For 10 crystals of space group P3m1, PBE+D3(BJ) calculations in GPAW yield the formation energy and lattice parameter a shown in the table.

| crystal | formation energy (eV/atom) | a (Å) |
|---|---|---|
| ZrHfTeSeS2 | -1.394 | 3.70 |
| TiMoSeS3 | -1.061 | 3.26 |
| Nb3MoSe4S4 | -0.961 | 3.32 |
| Ta4TeSe7 | -0.749 | 3.45 |
| GaInSeS | -0.575 | 3.81 |
| Al2Ga5InTe8 | -0.296 | 4.10 |
| Na4Ga4Se7S | -0.157 | 3.75 |
| Ga2Hg2TeSe3 | -0.120 | 4.01 |
| BeHg2Te3 | -0.090 | 4.38 |
| Ta3Bi3Te4Se2 | -0.058 | 4.57 |

In general, where the lattice parameter a is larger, the formation energy is higher too. Compare ZrHfTeSeS2 and Nb3MoSe4S4. The lattice parameter a of ZrHfTeSeS2 is larger, 3.70 Å against 3.32 Å, yet its formation energy of -1.394 eV/atom is lower than the -0.961 eV/atom of Nb3MoSe4S4.